# Table of elastic constant C12 and formation energy: crystals of space group P-6m2

For 13 crystals of space group P-6m2, the elastic constant C12 and formation energy were calculated with MACE-MPA-0, using MACE. The values are collected below.

```
crystal     C12 (GPa)  formation energy (eV/atom)
La2CuP2Se       29.01                     −1.0082
SiGe3           51.57                      0.0192
GaSb2P3         59.01                      0.2023
Ca3TiAs2C       62.55                     −0.3574
Ti2BrN          63.07                     −0.8558
Zr4GaIn         88.47                     −0.3337
Ni4Te3Se        91.04                     −0.2047
TaNbP2         115.84                     −0.9199
Mn2CoCuGe2     116.51                     −0.1277
VCo2MoP4       164.71                     −0.6334
Ni7Si4         197.78                     −0.4676
CoRu2W         206.69                      0.1243
Co4PtGe        210.61                      0.0261
```

Of the crystals in the table, Co4PtGe has the highest elastic constant C12, 210.61 GPa, and La2CuP2Se the lowest, 29.01 GPa. In this table the elastic constant C12 and the formation energy show no clear relation.